The table below lists the minimum optical phonon frequency and elastic constant C12 of 9 crystals that contain nitrogen, calculated with PET-OMAD-S in UPET. As a quantity determined by the formula, the mean atomic mass is not among the calculated results.

\begin{tabular}{lrrrr}
\hline
crystal & structure & min. optical phonon at Γ (cm⁻¹) & C12 (GPa) & mean atomic mass (u) \\
\hline
B4PN3 & P-43m & 467.5 & 153.7 & 14.5 \\
Ni3N4 & Fd-3m & 200.0 & 281.9 & 33.2 \\
Zr3Si3N8 & P31c & 74.2 & 141.1 & 33.6 \\
Ta2V2CN3 & P-6m2 & 110.8 & 169.6 & 64.7 \\
Hf2TiNbN4 & R3m & 103.8 & 136.7 & 69.2 \\
Ga3BiN2 & I-4m2 & 25.3 & 19.3 & 74.4 \\
GaCd3N & Pm-3m & 15.5 & 58.2 & 84.2 \\
In2SbN & P-4m2 & 69.9 & 80.0 & 91.4 \\
HfTaN & P31m & 93.2 & 132.6 & 124.5 \\
\hline
\end{tabular}

Of the crystals listed, Ni3N4 has the highest elastic constant C12, at 281.9 GPa, and Ga3BiN2 has the lowest, at 19.3 GPa. A higher elastic constant C12 tends to go with a higher minimum optical phonon frequency, although the relation is not strict. The tendency does not hold for Ni3N4 and B4PN3: Ni3N4 has the higher elastic constant C12 of the two, 281.9 GPa against 153.7 GPa, but its minimum optical phonon frequency, 200.0 cm⁻¹, is lower than that of B4PN3, 467.5 cm⁻¹.